The entries in the table are the linear thermal expansion coefficient at 300 K, bulk modulus and transverse speed of sound of 14 crystals of three elements, computed with PET-OMAD-S in UPET 0.3.1.

```
crystal	linear thermal expansion at 300 K (×10⁻⁶/K)	bulk modulus (GPa)	transverse speed of sound (km/s)
ZrZnIr2 (Heusler)	8.18	212.0	2.173
NaAlGe (half-Heusler)	20.58	54.2	2.984
GaCuO2 (R-3m)	7.20	162.3	2.971
Al3RhRu2 (P-3m1)	8.49	200.2	3.654
Ti2AlB6 (R-3m)	6.76	228.3	7.048
LuCuS2 (P3m1)	7.60	78.2	1.714
SrCuO2 (P4/mmm)	11.91	119.5	3.341
Na3LiTe2 (Pn-3m)	45.94	20.9	1.649
BaPb3F8 (Pm-3m)	29.13	75.0	1.659
Ca3PbSe4 (Pm-3m)	15.57	51.9	2.391
Sr2ZnN2 (I4/mmm)	12.87	70.4	2.773
Ta2PbO6 (P-31m)	7.49	97.9	2.216
HfPdSi (Pnma)	8.88	165.2	2.863
Al5BN6 (P31m)	3.13	216.1	6.392
```

On the whole, the bulk modulus is lower where the linear thermal expansion coefficient at 300 K is larger. The trend does not hold for ZrZnIr2 and GaCuO2. With 8.18 ×10⁻⁶/K, ZrZnIr2 has the larger linear thermal expansion coefficient at 300 K (against 7.20 ×10⁻⁶/K for GaCuO2), but its bulk modulus is higher: 212.0 GPa against 162.3 GPa. Of the crystals listed, Na3LiTe2 has the largest linear thermal expansion coefficient at 300 K, 45.94 ×10⁻⁶/K, and Al5BN6 the smallest, 3.13 ×10⁻⁶/K.